Calculated minimum optical phonon frequency and electron–phonon coupling constant of crystals that contain titanium

We calculated the minimum optical phonon frequency and electron–phonon coupling constant of 9 crystals that contain titanium with PBEsol, using the unnamed code. The values are collected below.

```
crystal                min. optical phonon at Γ (cm⁻¹)  electron–phonon coupling λ
Ti2Al2Cu2PdPt (P-4m2)                            47.95                       0.453
Ti2GaCu (P4/mmm)                                137.56                       0.371
TiTaAl6 (P4/mmm)                                139.95                       0.113
TiAl5Ir (P4/mmm)                                142.41                       0.466
ZrHfTiN3 (I4mm)                                 145.43                       0.845
TiNiSi4 (R-3m)                                  157.08                       0.276
TiSi (Pnma)                                     170.85                       0.113
TiAl5Co (P4/mmm)                                194.25                       0.220
Ti4CN2 (I4/mmm)                                 239.15                       0.553
```

In this set, the minimum optical phonon frequency does not follow the electron–phonon coupling constant in any clear way.